Calculated band gap and effective electron mass of crystals of four elements

The table reports band gap and effective electron mass for 6 crystals of four elements. These values were not measured but calculated, with LAK in VASP. The crystal structures had previously been relaxed with PBE. No calculation is required for the mean atomic mass, which is determined by the formula.

```json
[
  {"crystal": "Cd4SiSnO8 (F-43m)", "band gap (eV)": 1.16, "electron mass (mₑ)": 0.23, "mean atomic mass (u)": 51.74},
  {"crystal": "La3Ti2N3O4 (I-4m2)", "band gap (eV)": 1.64, "electron mass (mₑ)": 0.54, "mean atomic mass (u)": 51.54},
  {"crystal": "AlGaInP3 (P3m1)", "band gap (eV)": 1.84, "electron mass (mₑ)": 0.18, "mean atomic mass (u)": 50.74},
  {"crystal": "SiGeSnO6 (P2)", "band gap (eV)": 3.35, "electron mass (mₑ)": 0.46, "mean atomic mass (u)": 35.05},
  {"crystal": "KNaZn2F6 (Fm-3m)", "band gap (eV)": 4.22, "electron mass (mₑ)": 0.47, "mean atomic mass (u)": 30.68},
  {"crystal": "KScTi2O6 (Amm2)", "band gap (eV)": 3.10, "electron mass (mₑ)": 4.05, "mean atomic mass (u)": 27.58}
]
```

The largest band gap in the table is found for KNaZn2F6 (4.22 eV), and the smallest band gap for Cd4SiSnO8 (1.16 eV). Crystals with a larger band gap tend to have a lower mean atomic mass. An exception to this tendency is provided by SiGeSnO6 and KScTi2O6: SiGeSnO6 has the larger band gap of the two (3.35 eV against 3.10 eV), yet its mean atomic mass (35.05 u) is higher than that of KScTi2O6 (27.58 u).